# The Grüneisen parameter, heat capacity at 300 K and elastic constant C11 of crystals of space group I4_1/a, as calculated

Below are the Grüneisen parameter, heat capacity at 300 K and elastic constant C11 of 7 crystals of space group I4_1/a, all calculated with PET-OMAD-S in UPET 0.3.1.

```
crystal  Grüneisen parameter at 300 K  isobaric heat capacity at 300 K (J/(K·mol of atoms))  C11 (GPa)
BaMoO4                            1.3                                                  19.9       91.9
SrMoO4                            1.2                                                  19.5      115.9
CaMoO4                            1.4                                                  19.4      140.9
InAsO4                            1.4                                                  18.8      284.9
GeSnO4                            1.4                                                  18.6      365.4
ZrGeO4                            1.1                                                  18.3      396.2
HfSiO4                            1.2                                                  16.8      452.6
```

Looking at elastic constant C11, HfSiO4 comes out highest at 452.6 GPa and BaMoO4 lowest at 91.9 GPa. Ranking by elastic constant C11 gives the same list as ranking by heat capacity at 300 K, only turned upside down. Each step down the group in CaMoO4 140.9 GPa, SrMoO4 115.9 GPa, BaMoO4 91.9 GPa gives a lower value of the elastic constant C11.